For 7 crystals of space group Pnma, we report the density, band gap and volume per atom as obtained from calculations with r2SCAN, run in the unnamed code.

```
crystal  density (g/cm³)  band gap (eV)  volume per atom (Å³)
AlHO2              3.385            6.6                 7.358
ScHO2              3.271            5.2                 9.894
CaVO3              4.369            0.0                10.568
PbCl2              5.763            4.3                26.710
LaBO3              5.296            5.3                12.397
SrSnS3             4.371            1.1                22.982
ThNi              11.203            0.0                21.546
```

The density is highest for ThNi, with 11.203 g/cm³, and lowest for ScHO2, with 3.271 g/cm³. In general, the density follows the volume per atom: where the volume per atom is larger, the density is usually higher too.

One departure from this trend is ScHO2: its volume per atom of 9.894 Å³ is larger than that of AlHO2 (7.358 Å³), yet its density, 3.271 g/cm³, is lower than the 3.385 g/cm³ of AlHO2. The density of a crystal follows from two quantities, the mean atomic mass and the volume per atom, as their quotient. When mass is given in u and volume in Å³, a factor of 1.6605 converts the result to g/cm³.